## Results for crystals of space group Pmn2_1, formation energy, mean nearest-neighbour distance and refractive index

For 6 crystals of space group Pmn2_1 I computed the formation energy, mean nearest-neighbour distance and refractive index with PBE in VASP, and the results are collected in the table below.

| crystal | formation energy (eV/atom) | mean nearest-neighbour distance (Å) | long-wavelength refractive index |
|---|---|---|---|
| NbVO5 | −2.4798 | 1.7733 | 2.321 |
| ZrGeO4 | −2.4536 | 1.9621 | 2.235 |
| Li3VO4 | −2.4104 | 1.8208 | 1.783 |
| LiAgF2 | −1.9429 | 1.9854 | 1.732 |
| GaAlN2 | −0.9328 | 1.9231 | 2.272 |
| Al2SeS | −0.7358 | 2.3836 | 2.502 |

On the whole, a higher formation energy goes along with a larger mean nearest-neighbour distance in this set. One pair that goes against the trend is Li3VO4 and ZrGeO4. The formation energy is −2.4104 eV/atom for Li3VO4 and −2.4536 eV/atom for ZrGeO4, while the mean nearest-neighbour distance is 1.8208 Å and 1.9621 Å, so the mean nearest-neighbour distance of Li3VO4 is smaller despite its higher formation energy.